# A table of crystals that contain hafnium with minimum direct gap, density and formation energy

This table lists 10 crystals that contain hafnium. For each one it gives the minimum direct gap, density and formation energy. All values were calculated with r2SCAN in the unnamed plane-wave code.

<table>
<tr><th>crystal</th><th>structure</th><th>minimum direct gap (eV)</th><th>density (g/cm³)</th><th>formation energy (eV/atom)</th></tr>
<tr><td>K4HfCS6</td><td>Imm2</td><td>2.376</td><td>2.6</td><td>−1.14</td></tr>
<tr><td>HfS2</td><td>Pca2_1</td><td>1.770</td><td>6.8</td><td>−1.69</td></tr>
<tr><td>HfTiAlCuO6</td><td>R3</td><td>1.205</td><td>6.7</td><td>−2.88</td></tr>
<tr><td>HfSi3O8</td><td>P-4m2</td><td>5.296</td><td>2.7</td><td>−3.08</td></tr>
<tr><td>HfTiO4</td><td>I4_1md</td><td>2.928</td><td>7.0</td><td>−3.52</td></tr>
<tr><td>Hf3TiO8</td><td>I-42m</td><td>4.026</td><td>9.0</td><td>−3.65</td></tr>
<tr><td>Ce3HfO8</td><td>C2/m</td><td>2.230</td><td>7.9</td><td>−3.68</td></tr>
<tr><td>Zr4HfO10</td><td>Immm</td><td>4.027</td><td>7.1</td><td>−3.70</td></tr>
<tr><td>HfO2</td><td>P4_2/mnm</td><td>4.531</td><td>9.3</td><td>−3.76</td></tr>
<tr><td>Lu2Hf2O7</td><td>Fd-3m</td><td>3.191</td><td>9.8</td><td>−3.77</td></tr>
</table>

For the formation energy, the two ends are K4HfCS6 at −1.14 eV/atom and Lu2Hf2O7 at −3.77 eV/atom. Put the formation energy next to the density. Mostly, when one goes up, the other goes down. Here's an exception. The formation energy of HfS2, −1.69 eV/atom, is higher than the −3.08 eV/atom of HfSi3O8. Even so, the density of HfS2 is higher: 6.8 g/cm³, where HfSi3O8 has 2.7 g/cm³.